# Memo on ionisation energy, surface energy and minimum direct gap of films with (11-20) faces that contain nitrogen

I ran r2SCAN calculations in the unnamed code for 13 films with (11-20) faces that contain nitrogen and collected their ionisation energy, surface energy and minimum direct gap in the table below.

```
crystal           crystal structure    film  ionisation energy (eV)  surface energy (J/m²)  minimum direct gap (eV)
MgCN2(11-20)               P6_3/mmc   8.1 Å                     5.3                  0.852                      3.7
CdCN2(11-20)                   R-3m  12.3 Å                     5.1                  0.571                      2.5
In5P3N2(11-20)                  R3m   3.9 Å                     5.6                  0.492                      1.9
YScInN3(11-20)                 P3m1  10.1 Å                     3.8                  2.149                      1.3
MgGeN2(11-20)                  P3m1   9.6 Å                     5.0                  1.205                      1.2
In3P2N(11-20)                  P3m1   7.9 Å                     5.4                  0.549                      1.0
InBPN(11-20)                   P3m1   6.8 Å                     5.0                  0.762                      0.8
Sc2AlInN4(11-20)               R-3m   4.7 Å                     3.9                  2.643                      0.8
InN(11-20)                 wurtzite   9.0 Å                     5.4                  1.530                      0.6
Y3AlN4(11-20)                  R-3m   5.0 Å                     3.1                  2.385                      0.5
YAlInN3(11-20)                 P3m1   4.8 Å                     3.8                  2.104                      0.5
AlGaAsN(11-20)                 P3m1  10.8 Å                     4.8                 -0.025                      0.3
MgMoN2(11-20)              P6_3/mmc   7.2 Å                     3.7                  3.344                      0.2
```

Of all entries, In5P3N2(11-20) shows the highest ionisation energy (5.6 eV), while Y3AlN4(11-20) shows the lowest ionisation energy (3.1 eV). I see a tendency for the ionisation energy to run against the surface energy: where the surface energy is higher, the ionisation energy is mostly lower. One exception is InN(11-20): its surface energy is higher than that of AlGaAsN(11-20) (1.530 J/m² against -0.025 J/m²), yet its ionisation energy is higher (5.4 eV against 4.8 eV). The 3 crystals that contain yttrium have a mean ionisation energy of 3.6 eV. For the others the mean is 4.9 eV.